## Crystals that contain cobalt: density of states near the Fermi level, Young's modulus and longitudinal speed of sound

Here are 6 crystals that contain cobalt with their density of states near the Fermi level, Young's modulus and longitudinal speed of sound. These values come from HSE06 calculations run in the unnamed plane-wave code.

```
crystal        structure  DOS within 0.2 eV of the Fermi level (states/eV per atom)  Young's modulus (GPa)  longitudinal speed of sound (km/s)
Al4Co2AgRu        I4/mmm                                                        0.2                    272                               6.789
ZrTaCo4Si4          Cmmm                                                        0.3                    341                               7.073
Al4CoNi2Rh          Pmmm                                                        0.2                    240                               6.822
CoPtSi      half-Heusler                                                        0.3                    232                               5.417
In4CoPd           P4/mmm                                                        0.4                     95                               4.074
Al4CoNi2Ir          Pmmm                                                        0.2                    264                               6.383
```

Looking down the columns, crystals with a higher Young's modulus usually also show a higher longitudinal speed of sound. Al4Co2AgRu and Al4CoNi2Rh go against the trend. The Young's modulus is higher for Al4Co2AgRu (272 GPa versus 240 GPa), but the longitudinal speed of sound of Al4Co2AgRu (6.789 km/s) is lower than that of Al4CoNi2Rh (6.822 km/s). The mean longitudinal speed of sound is 6.665 km/s for the 3 crystals that contain aluminium and 5.521 km/s for all the others.